For 10 crystals that contain cadmium we have calculated the minimum direct gaps with PBE0@PBE, using GPAW, and the results are collected in the following table. The structures used here are not relaxed with the present method but had been relaxed earlier with PBEsol. One column stands apart: the mean atomic mass is fixed by the formula and is not a result of the calculations. Whether all of these crystals can be made is not something a calculation of this kind can show, and some are known only on paper.

```
crystal,structure,mean atomic mass (u),minimum direct gap (eV)
CdTe,wurtzite,120.0,2.2
CdSe2,Pa-3,90.1,2.2
Cd2SeS,P-4m2,84.0,2.4
Zn2CdSe3,P6_3mc,80.0,2.5
MgZnCd2O4,Amm2,47.3,2.6
Mg3Cd3Te5Se,Cm,93.9,2.7
Zn3CdO4,Cm,46.6,2.7
ZnCd3Sn2O8,Pm,54.9,2.8
CdPO3,R3,38.3,3.3
CdF2,fluorite,50.1,6.5
```

A higher mean atomic mass mostly goes together with a smaller minimum direct gap in this table, although some crystals depart from this. Exceptions exist, and Mg3Cd3Te5Se and Zn2CdSe3 provide one. Although Mg3Cd3Te5Se has the higher mean atomic mass of the two, 93.9 u against 80.0 u, its minimum direct gap of 2.7 eV is larger than that of Zn2CdSe3, 2.5 eV.